### Calculated minimum optical phonon frequency, effective hole mass and minimum direct gap for crystals that contain selenium

Using VASP with PBEsol, the minimum optical phonon frequency, effective hole mass and minimum direct gap were calculated for 15 crystals that contain selenium. The table below shows what came out.

| crystal | structure | min. optical phonon at Γ (cm⁻¹) | hole mass (mₑ) | minimum direct gap (eV) |
|---|---|---|---|---|
| Na3CaLaSe4 | P-43m | 48.6 | 1.35 | 2.55 |
| Na4SrSe2I2 | P4/mmm | -28.2 | 0.86 | 2.08 |
| HfSiSe4 | I4_1/amd | -41.2 | 0.83 | 0.89 |
| BaSeS3 | P2_1/m | 13.4 | 0.62 | 0.84 |
| Rb2AlInSe4 | I-42m | 58.7 | 0.60 | 2.10 |
| Mg5Te4Se | I-4 | 58.2 | 0.44 | 2.28 |
| NbAu3Se4 | P-43m | 34.5 | 0.40 | 0.87 |
| Zn2BeSe2S | Imm2 | 70.9 | 0.33 | 2.00 |
| CdPb2Se3 | P-3m1 | 51.2 | 0.31 | 0.41 |
| Zn2AlAgSe4 | I-42m | 43.8 | 0.27 | 1.05 |
| MgZnTeSe | R3m | 47.0 | 0.25 | 1.52 |
| In2CdSe4 | I-4 | 57.0 | 0.22 | 0.85 |
| Zn2GaAgSe4 | I-42m | 44.5 | 0.20 | 0.69 |
| Cd3HgSeS3 | Pm | 23.5 | 0.14 | 0.36 |
| GePbTeSe | R3m | 56.0 | 0.11 | 0.40 |

Of all the crystals in the table, Na3CaLaSe4 has the largest minimum direct gap, at 2.55 eV, and Cd3HgSeS3 has the smallest minimum direct gap, at 0.36 eV. In this table, a larger minimum direct gap mostly comes with a larger effective hole mass. We should read this as a tendency, since not every pair of crystals follows it. One exception is given by MgZnTeSe and BaSeS3, with values of minimum direct gap of 1.52 eV and 0.84 eV and values of effective hole mass of 0.25 mₑ and 0.62 mₑ. Here the crystal with the larger minimum direct gap, MgZnTeSe, has the smaller effective hole mass. Some frequencies in the table are listed as negative. This is the usual way to show an imaginary frequency, and it means the structure in this form is not stable.